**Computed band gaps across crystals of two elements**

Below are 10 crystals of two elements with their band gaps, as calculated using GPAW with r2SCAN. Structures used here had been relaxed beforehand with rev-vdW-DF2. Mean atomic masses were derived from the formulas, not obtained from the calculations.

| crystal | structure | mean atomic mass (u) | band gap (eV) |
|---|---|---|---|
| PbS | P6_3mc | 119.63 | 0.392 |
| PtTe2 | CdI2 type | 150.09 | 0.000 |
| MnI2 | CdI2 type | 102.91 | 1.933 |
| PdSe2 | Pa-3 | 88.12 | 0.000 |
| FeCl2 | R-3m | 42.25 | 0.000 |
| PbSe | rock salt | 143.09 | 0.608 |
| MoSe2 | CdI2 type | 84.63 | 0.000 |
| BN | Fmm2 | 12.41 | 3.897 |
| MnTe2 | Pa-3 | 103.38 | 0.000 |
| AsP | Cmc2_1 | 52.95 | 0.249 |

Similar mean atomic mass does not guarantee similar band gap: MnI2 (102.91 u, 1.933 eV) and MnTe2 (103.38 u, 0.000 eV) are a case in point. Across these crystals, band gap shows no clear dependence on mean atomic mass.